The table lists 11 crystals that contain zinc with their minimum optical phonon frequency, mean nearest-neighbour distance, maximum zone-centre phonon frequency without LO shift and formation energy, calculated with PET-OMat-S in UPET.

| crystal | structure | min. optical phonon at Γ (cm⁻¹) | mean nearest-neighbour distance (Å) | max. phonon at Γ, no LO shift (cm⁻¹) | formation energy (eV/atom) |
|---|---|---|---|---|---|
| ZnAu5 | R32 | 34 | 2.906 | 144.0 | -0.09 |
| Mg3Zn3Cd2Te8 | Cmm2 | 37 | 2.752 | 272.4 | -0.62 |
| Ti2ZnSi | Pmmm | 121 | 2.743 | 324.9 | -0.42 |
| Zn4AlGa7 | Amm2 | -29 | 2.629 | 219.3 | 0.03 |
| Zn5Te4Se | R3m | 28 | 2.617 | 209.8 | -0.51 |
| Zn3SnS4 | P4/mmm | -120 | 2.508 | 281.9 | -0.41 |
| ZnCd2SeS2 | I-4m2 | 45 | 2.501 | 280.5 | -0.67 |
| Zn5TeSe2S2 | I-4m2 | 47 | 2.454 | 289.4 | -0.68 |
| Zn2SeS | P6_3mc | 46 | 2.391 | 316.4 | -0.75 |
| ZnBe2Al2Cu | Pm | -144 | 2.312 | 588.1 | 0.13 |
| Zn3Ge3B2C2 | P-6m2 | -103 | 2.107 | 624.4 | 0.68 |

Of all entries, the mean nearest-neighbour distance is largest for ZnAu5, at 2.906 Å, and smallest for Zn3Ge3B2C2, at 2.107 Å. As a rule, the mean nearest-neighbour distance falls as the maximum zone-centre phonon frequency without LO shift rises in this table.

Ti2ZnSi and ZnCd2SeS2 run against this. Ti2ZnSi has the higher maximum zone-centre phonon frequency without LO shift (324.9 cm⁻¹ against 280.5 cm⁻¹), but its mean nearest-neighbour distance, 2.743 Å, is larger than the 2.501 Å of ZnCd2SeS2. An exception is also observed between Mg3Zn3Cd2Te8 and Zn5Te4Se. With maximum zone-centre phonon frequency without LO shift values of 272.4 cm⁻¹ and 209.8 cm⁻¹, the higher maximum zone-centre phonon frequency without LO shift belongs to Mg3Zn3Cd2Te8. However, the mean nearest-neighbour distance of Mg3Zn3Cd2Te8 (2.752 Å) is larger than that of Zn5Te4Se (2.617 Å). In the phonon table, imaginary frequencies are listed as negative values. A negative frequency indicates that the structure is not stable in the form computed.